Calculated gap between filled and empty levels and outward shift of the neighbours for point defects in crystals that contain zinc

Here we look at 12 point defects in crystals that contain zinc. The table shows their gap between filled and empty levels and outward shift of the neighbours. We calculated these values with PBEsol, using the unnamed plane-wave code.

| crystal | crystal structure | defect | gap between filled and empty levels (eV) | mean outward shift of neighbours (Å) |
|---|---|---|---|---|
| MgZn6Te7 | R3m | Te-on-Zn antisite (site 6 of 6), cell of 42 atoms | 0.67 | 0.304 |
| ZnCr2Se2O2 | Cm | Se vacancy (site 1 of 3), cell of 27 atoms | 0.05 | 0.199 |
| TiZnO3 | R-3 | Zn vacancy, cell of 39 atoms | 0.00 | 0.116 |
| ZnH2O2 | – | H vacancy, sheet, cell of 34 atoms | 0.00 | 0.109 |
| ZnGa2O4 | spinel | Zn vacancy, cell of 27 atoms | 0.00 | 0.106 |
| ZnCdTe2 | P3m1 | Te vacancy (site 2 of 6), cell of 35 atoms | 1.00 | -0.004 |
| Mg2Zn3CdO6 | P3m1 | O vacancy (site 2 of 6), cell of 47 atoms | 0.77 | -0.019 |
| ZnCdTeSe | Cm | Cd-on-Te antisite (site 2 of 3), cell of 24 atoms | 0.00 | -0.081 |
| Zn4TeSe2S | I-42m | Se vacancy, cell of 31 atoms | 1.54 | -0.094 |
| Zn2Hg3Te4Se | R3m | Zn vacancy (next to 4 Te), cell of 29 atoms | 0.00 | -0.168 |
| HgZnTe2 | P6_3mc | Zn vacancy, cell of 31 atoms | 0.00 | -0.177 |
| Zn7TeSe2S4 | R3m | S vacancy (site 3 of 4), cell of 41 atoms | 0.14 | -0.210 |

The outward shift of the neighbours and the gap between filled and empty levels do not follow each other in any clear way. Knowing one does not tell you the other in this table. Let us compare averages. The 7 crystals that contain tellurium have a mean outward shift of the neighbours of -0.061 Å. The rest have a mean outward shift of the neighbours of 0.102 Å.